**Calculated values of distance to the site's neighbours and maximum gap near the Fermi level for point defects in crystals that contain oxygen**

Calculations with PBE, performed in the unnamed code, yield the distance to the site's neighbours and maximum gap near the Fermi level of the 14 point defects in crystals that contain oxygen listed below.

| crystal | crystal structure | defect | mean distance to neighbours (Å) | max. gap near the Fermi level (eV) |
|---|---|---|---|---|
| Mg2ZnCdO4 | Cm | La-doped, cell of 32 atoms | 2.29 | 0.99 |
| Ti4Bi2O11 | C2/m | Sn-doped, cell of 34 atoms | 2.27 | 0.81 |
| MnO | R-3m | N-doped, +4.5% biaxial strain in the (0001) plane, cell of 32 atoms | 2.15 | 0.78 |
| AlGaIn2O6 | P-6m2 | Sn-doped, cell of 30 atoms | 2.14 | 1.39 |
| TiO2 | Fd-3m | 12.5% Yb | 2.07 | 3.16 |
| HfTi3O8 | Immm | 11.1% Nb | 2.00 | 2.15 |
| YTaO4 | P2/c | N-doped, cell of 24 atoms | 2.00 | 2.69 |
| Ba2TiSnO6 | Fm-3m | Fe-doped, cell of 40 atoms | 1.98 | 0.65 |
| NaLiNbSbO6 | R3 | Mo-doped, cell of 40 atoms | 1.98 | 2.15 |
| GaInO3 | C2/m | Zn-doped, cell of 30 atoms | 1.96 | 1.35 |
| W3MoO12 | P4 | Ta-doped, cell of 32 atoms | 1.94 | 0.28 |
| GaInCu2O4 | P-6m2 | N-doped, cell of 48 atoms | 1.80 | 0.23 |
| Si2GeO6 | C2 | 4.17% N | 1.78 | 2.84 |
| SnP2O7 | P-1 | N-doped, cell of 40 atoms | 1.63 | 2.09 |

With respect to the maximum gap near the Fermi level, the extremes are TiO2 with 12.5% Yb at 3.16 eV and N-doped GaInCu2O4 at 0.23 eV. Within this table, the maximum gap near the Fermi level and the distance to the site's neighbours show no clear relation.